This table holds calculated electron affinity and band gap for 10 films that contain iodine. The method is LDA, the program GPAW. These calculations use structures previously relaxed with PBEsol.

```
crystal,crystal structure,film,electron affinity (eV),band gap (eV)
BiSI(010),Pnma,8.3 Å,4.38,1.84
PtI2(001),P2_1/c,10.0 Å,5.24,0.50
BaSrPI(11-20),R3m,4.6 Å,2.20,1.28
Rb2Tl3I5(110),–,"15 Å, Rb at the surface",2.95,1.76
InI(010),Cmcm,12.5 Å,3.42,1.39
K2Tl3I5(110),–,"15 Å, K at the surface",3.19,1.76
TlI(110),–,"15 Å, Tl at the surface",4.05,1.46
Hg2AsI(11-20),R3m,6.8 Å,4.09,1.58
Cd2PI(11-20),R3m,4.3 Å,3.57,2.23
In2Tl3I5(110),–,"15 Å, In at the surface",4.24,0.95
```

No clear link between band gap and electron affinity appears in these data. The band gap is largest for Cd2PI(11-20) and smallest for PtI2(001), at 2.23 eV and 0.50 eV.